## The minimum direct gap and formation energy of crystals that contain silicon from calculation

Listed below are the minimum direct gap and formation energy of 13 crystals that contain silicon. All values were calculated with r2SCAN in VASP.

| crystal | structure | minimum direct gap (eV) | formation energy (eV/atom) |
|---|---|---|---|
| SiC2 | P3m1 | 3.2 | 0.20 |
| Si2Sn | Pm | 0.4 | 0.15 |
| BeSiN2 | I-42d | 4.2 | -1.44 |
| Hf4SiGeSn2O16 | P-4m2 | 4.0 | -2.89 |
| Zr3Si3N8 | R3 | 2.9 | -1.34 |
| Si3GeSn | R3m | 0.2 | 0.12 |
| Hf3Si3N8 | P31c | 3.0 | -1.44 |
| BeSiN2 | P3m1 | 4.5 | -1.26 |
| Cu2HgSiS4 | Pmn2_1 | 0.7 | -0.50 |
| Rb3SiH7 | P4/mbm | 3.6 | -0.25 |
| Sr2HfSiO6 | Fm-3m | 4.9 | -3.45 |
| Si7Ge | C2/m | 0.8 | 0.01 |
| ZrSiO4 | P2 | 5.3 | -3.22 |

In the table, the highest formation energy belongs to SiC2 (0.20 eV/atom) and the lowest formation energy to Sr2HfSiO6 (-3.45 eV/atom). Where the minimum direct gap is larger, the formation energy is mostly lower. One exception is SiC2, whose minimum direct gap (3.2 eV) is larger than that of Cu2HgSiS4 (0.7 eV) while its formation energy (0.20 eV/atom) is higher than that of Cu2HgSiS4 (-0.50 eV/atom).